Table of band gap, volume per atom and maximum zone-centre phonon frequency without LO shift, calculated with r2SCAN in the unnamed code, covering 7 crystals of space group C2/m that contain antimony. Unlike the other columns, the mean atomic mass follows from the formula alone.

```
crystal     mean atomic mass (u)  band gap (eV)  volume per atom (Å³)  max. phonon at Γ, no LO shift (cm⁻¹)
MgSb2O6                    40.42            2.1                  12.3                                 811.2
CdSbS2Br                   75.64            1.9                  25.3                                 324.9
Sr2Sb2S3O2                 60.77            1.3                  22.0                                 647.2
GaInSb2                   107.02            0.0                  25.4                                 138.3
GaAlSb2                    85.06            0.0                  23.3                                 254.4
InSb                      118.29            0.0                  27.2                                  77.3
GaBSb2                     81.01            0.0                  19.7                                 227.3
```

The mean atomic mass broadly follows the volume per atom: a larger volume per atom usually comes with a higher mean atomic mass. CdSbS2Br goes against this: its volume per atom is larger than that of GaAlSb2 (25.3 Å³ against 23.3 Å³), yet its mean atomic mass of 75.64 u is lower than the 85.06 u of GaAlSb2. Similar volume per atom, different mean atomic mass: CdSbS2Br has 25.3 Å³ and 75.64 u, GaInSb2 has 25.4 Å³ and 107.02 u.